The table lists 16 crystals that contain barium with their density and volume per atom. All values were calculated with PET-MAD-S 1.6 in UPET.

\begin{tabular}{lrrr}
\hline
crystal & structure & density (g/cm³) & volume per atom (Å³) \\
\hline
RbBaI3 & Pnma & 4.244 & 47.2 \\
BaAgBi & P6\_3/mmc & 7.535 & 33.4 \\
BaTiS3 & cubic perovskite & 4.154 & 22.5 \\
BaCuSb & P6\_3/mmc & 6.112 & 29.2 \\
BaMg2Pb & P4/mmm & 5.104 & 32.0 \\
Ba2BiSbO6 & R-3 & 7.399 & 15.7 \\
BaSrPb6 & Fm-3m & 9.296 & 32.8 \\
Ba2CaWS6 & I4/m & 4.557 & 25.2 \\
BaPtSi & P2\_13 & 8.010 & 24.9 \\
BaH2 & Pnma & 4.181 & 18.4 \\
BaGe6N8 & Imm2 & 5.487 & 13.8 \\
BaSi & Cmcm & 4.370 & 31.4 \\
BaSb2 & P2\_1/m & 5.822 & 36.2 \\
Ba2Zr6BCl17 & I4/m & 3.510 & 26.1 \\
BaFe2AsP & I4mm & 6.288 & 18.7 \\
BaCdSn2 & Amm2 & 5.874 & 34.4 \\
\hline
\end{tabular}

The density does not follow the volume per atom in any clear way here. We compute density from two numbers: the mean atomic mass and the volume per atom. The mass in u divided by the volume in Å³, times 1.6605, gives g/cm³.

The largest volume per atom belongs to RbBaI3, at 47.2 Å³. The smallest belongs to BaGe6N8, at 13.8 Å³. Compare Ba2CaWS6 (volume per atom 25.2 Å³, density 4.557 g/cm³) with BaPtSi (volume per atom 24.9 Å³, density 8.010 g/cm³). The volumes per atom nearly match, the densities do not.